# Calculated maximum shift of a host atom, defect formation energy and gap between filled and empty levels of point defects in crystals that contain molybdenum

We calculated the maximum shift of a host atom, defect formation energy and gap between filled and empty levels of 9 point defects in crystals that contain molybdenum using rev-vdW-DF2 as implemented in CP2K, and the results are collected in the following table.

```
crystal	crystal structure	defect	max. shift of a host atom (Å)	defect formation energy (eV)	gap between filled and empty levels (eV)
W3MoSe6S2	Cm	Se-on-S antisite (site 2 of 2), cell of 24 atoms	0.03	0.656	0.889
W3MoS8	Pmm2	Mo-on-W antisite (site 1 of 3), cell of 24 atoms	0.01	-0.131	0.880
W2Mo2SeS7	Pm	W-on-Mo antisite (next to 5 S and 1 Se), cell of 24 atoms	0.01	0.141	0.875
WMoTe2Se2	P-6m2	Se vacancy, cell of 23 atoms	0.07	3.664	0.241
WMoSe3S	P3m1	Se-on-W antisite, cell of 24 atoms	0.17	5.225	0.019
WMoTe4	P-6m2	W interstitial, cell of 25 atoms	2.03	3.181	0.000
W3MoTe4Se4	Pm	Te vacancy (site 1 of 4), cell of 23 atoms	0.14	2.643	0.000
Mo4Te6SeS	Pm	Te vacancy (site 3 of 6), cell of 23 atoms	0.09	2.703	0.000
WMoSe4	P-6m2	W-on-Se antisite (next to 3 W), cell of 24 atoms	0.16	5.739	0.000
```

In general, a higher defect formation energy goes along with a larger maximum shift of a host atom in this set. For the Se vacancy in WMoTe2Se2 and the Te vacancy in W3MoTe4Se4 the tendency does not hold. With 3.664 eV, the defect formation energy of the Se vacancy in WMoTe2Se2 is higher than the 2.643 eV of the Te vacancy in W3MoTe4Se4, yet its maximum shift of a host atom, 0.07 Å, is smaller than 0.14 Å. All defects are neutral, and their energies refer to atoms exchanged with the pure elements.